For 10 crystals of two elements, the density of states at the Fermi level and volume per atom were computed at the LDA level with SIESTA. The values are given in the table. The mean atomic mass in the table was obtained directly from the formula and not from the calculations.

```
crystal    structure  DOS at the Fermi level (states/eV per atom)  volume per atom (Å³)  mean atomic mass (u)
RbAu5         P6/mmm                                         0.23                  21.0                 178.4
KAu5          P6/mmm                                         0.23                  20.5                 170.7
NaAu5         P6/mmm                                         0.23                  19.7                 168.0
Ta2C       CdI2 type                                         0.23                  13.4                 124.6
HfCl            R-3m                                         0.24                  20.3                 107.0
HfNi2    cubic Laves                                         0.68                  12.8                  98.6
ScAg4           I4/m                                         0.34                  16.6                  95.3
ZrSi2           Fddd                                         0.33                  16.0                  49.1
CuO         wurtzite                                         1.06                  10.6                  39.8
TiSi2           Fddd                                         0.37                  13.6                  34.7
```

A mean density of states at the Fermi level of 0.23 states/eV per atom was found for the 3 crystals that contain gold, and one of 0.46 states/eV per atom for the rest. The data showed a general tendency for the mean atomic mass to be lower where the density of states at the Fermi level was higher. One deviation concerned HfNi2 and ZrSi2. Although HfNi2 had the higher density of states at the Fermi level, with 0.68 states/eV per atom against 0.33 states/eV per atom, its mean atomic mass (98.6 u) was higher than that of ZrSi2 (49.1 u).